This table covers 9 films that contain cobalt. The maximum atomic spin moment, work function and density of states near the Fermi level shown for each were calculated with AM05, with SIESTA 5.4.2 as the code. All calculations start from structures relaxed with PBEsol.

| crystal | crystal structure | film | max. spin moment of an atom (μB) | work function (eV) | DOS within 0.2 eV of the Fermi level (states/eV per atom) |
|---|---|---|---|---|---|
| CoCu(11-20) | R-3m | 4.9 Å | 1.836 | 4.2 | 1.030 |
| CoNi(10-10) | R-3m | 4.9 Å | 1.846 | 4.3 | 1.415 |
| CoGe(110) | CsCl type | 12.2 Å | 0.605 | 4.5 | 0.746 |
| VAlFeCo(110) | F-43m | 6.0 Å | 0.598 | 4.5 | 0.850 |
| Co5Pd(110) | P4/mmm | 3.6 Å | 1.915 | 4.5 | 1.220 |
| FeCo2Ni3(110) | P4mm | 5.2 Å | 3.005 | 4.6 | 1.452 |
| Fe2Co(010) | Fmmm | 6.0 Å | 2.685 | 4.6 | 0.889 |
| FeCo(010) | P2_1/m | 7.9 Å | 2.769 | 4.7 | 1.014 |
| CoPt(001) | Pmma | 13.7 Å | 1.919 | 5.3 | 1.188 |

On the whole, the work function goes up with the maximum atomic spin moment: where the maximum atomic spin moment is larger, the work function is mostly larger too. The trend does not hold for FeCo2Ni3(110) and CoPt(001). The maximum atomic spin moment is 3.005 μB for FeCo2Ni3(110) and 1.919 μB for CoPt(001), while the work function is 4.6 eV for FeCo2Ni3(110), which is smaller than the 5.3 eV of CoPt(001). CoCu(11-20) is another exception: its maximum atomic spin moment is larger than that of VAlFeCo(110) (1.836 μB against 0.598 μB), yet its work function is smaller (4.2 eV against 4.5 eV). For the maximum atomic spin moment, the range runs from 0.598 μB for VAlFeCo(110) up to 3.005 μB for FeCo2Ni3(110).